Below are 8 crystals of space group P3m1 with their Debye temperature, elastic constant C13 and elastic constant C33. All values are calculated: PBE, run in ABINIT.

| crystal | elastic Debye temperature (K) | C13 (GPa) | C33 (GPa) |
|---|---|---|---|
| AlGaSbAs | 299.66 | 23 | 119.3 |
| MgZn2SeS2 | 310.71 | 35 | 108.3 |
| AlGaSbP | 334.92 | 26 | 131.8 |
| YScInN3 | 551.48 | 84 | 324.5 |
| Al3P2N | 569.05 | 53 | 226.2 |
| ScAl2InN4 | 573.75 | 102 | 266.0 |
| MgGeN2 | 583.51 | 60 | 264.6 |
| Al2PN | 620.65 | 62 | 243.5 |

Crystals with a higher elastic constant C13 mostly have a higher Debye temperature too. Compare YScInN3 and MgGeN2. The elastic constant C13 of YScInN3 is higher (84 GPa against 60 GPa), but its Debye temperature, 551.48 K, is lower than that of MgGeN2, 583.51 K. ScAl2InN4 and Al2PN break the tendency too. ScAl2InN4 has the higher elastic constant C13 (102 GPa against 62 GPa), yet its Debye temperature is lower (573.75 K against 620.65 K). The Debye temperature ranges from 299.66 K for AlGaSbAs to 620.65 K for Al2PN. Averaged over the 5 crystals that contain nitrogen, the Debye temperature is 579.69 K. For the others it is 315.10 K.